**Crystals of two elements: elastic constants C13**

For 17 crystals of two elements, the table reports the elastic constants C13. These are calculated values: the unnamed code was used with r2SCAN+rVV10 throughout. The mean atomic mass in the table is not a result of the calculations. It follows directly from the chemical formula.

| crystal | C13 (GPa) | mean atomic mass (u) |
|---|---|---|
| BP (R3m) | -0.99 | 21 |
| WSe2 (P6_3/mmc) | 10.78 | 114 |
| GaN (P-6m2) | 24.92 | 42 |
| PbCl2 (P3m1) | 16.23 | 93 |
| MnCl2 (R-3m) | 10.31 | 42 |
| GeTe (R3m) | 20.50 | 100 |
| ZnCl2 (R-3m) | 9.43 | 45 |
| PbBr2 (P3m1) | 11.65 | 122 |
| ZrSe2 (CdI2 type) | 8.96 | 83 |
| TaSe2 (P6_3/mmc) | 7.03 | 113 |
| TaSe2 (CdI2 type) | 12.45 | 113 |
| In2O3 (R-3) | 82.65 | 56 |
| WTe2 (P6_3/mmc) | 11.16 | 146 |
| PbI2 (P3m1) | 9.12 | 154 |
| CrB2 (P6_3/mmc) | 117.49 | 25 |
| WS2 (P6_3/mmc) | 10.05 | 83 |
| TiAl (P4/mmm) | 89.02 | 37 |

CrB2 has the highest elastic constant C13 in this set, 117.49 GPa, while BP has the lowest, -0.99 GPa. There is no clear connection between the elastic constant C13 and the mean atomic mass among these crystals. The series PbCl2 16.23 GPa, PbBr2 11.65 GPa, PbI2 9.12 GPa replaces one element by the next heavier member of its group each time. The elastic constant C13 decreases at each step.